We used the unnamed code with HSE06 to calculate the mean nearest-neighbour distance and net spin moment per atom of 7 crystals that contain manganese. The table shows the values.

| crystal | structure | mean nearest-neighbour distance (Å) | net moment per atom (μB) |
|---|---|---|---|
| MnCuO2 | I4_122 | 1.938 | 1.000 |
| Mn2As2O7 | C2/m | 1.759 | 0.909 |
| La2MnZnO6 | R-3 | 2.010 | 0.300 |
| CaLa2MnO6 | R-3 | 2.032 | 0.300 |
| MnWO4 | P2/c | 1.876 | 0.833 |
| MnGaRu2 | Heusler | 2.584 | 0.000 |
| MnCo5Pt2 | I4/mmm | 2.652 | 1.857 |

We find no clear link between the net spin moment per atom and the mean nearest-neighbour distance here.